Densities of states near the Fermi level computed for a set of crystals that contain niobium

Computed values of the densities of states near the Fermi level are given for 17 crystals that contain niobium. We used r2SCAN within VASP. We used structures relaxed previously with PBEsol. Unlike the other columns, the mean atomic mass comes from the formula.

```
crystal,mean atomic mass (u),DOS within 0.2 eV of the Fermi level (states/eV per atom)
Nb2W3 (Fmmm),147.47,0.49
Nb2W3 (C2/m),147.47,0.47
NbW2Mo (Cmm2),139.13,0.39
HfTaNbN3 (Imm2),82.39,0.31
TaNbV4 (F-43m),79.60,1.51
Li2TaNbSe6 (P4/m),76.16,0.21
TiTa2NbC4 (R3m),68.84,0.29
NbWMoSi6 (Fmm2),60.13,0.27
Nb2AlC (P6_3/mmc),56.20,0.37
BaNbO3 (cubic perovskite),55.65,0.25
ZrNbN2 (Pmm2),53.04,0.51
NbCrC (P4/nmm),52.30,0.52
Nb3CrMoN5 (P3m1),49.67,0.42
ZrTi2NbSi4 (Pmm2),49.03,0.52
Nb2CrCN2 (Imm2),46.31,0.40
NbVS4 (P2/m),45.35,0.39
NbSnH4 (R-3m),35.94,0.40
```

Among these crystals, the density of states near the Fermi level is highest for TaNbV4 (1.51 states/eV per atom). It is lowest for Li2TaNbSe6 (0.21 states/eV per atom). The density of states near the Fermi level and the mean atomic mass show no clear relation in this table.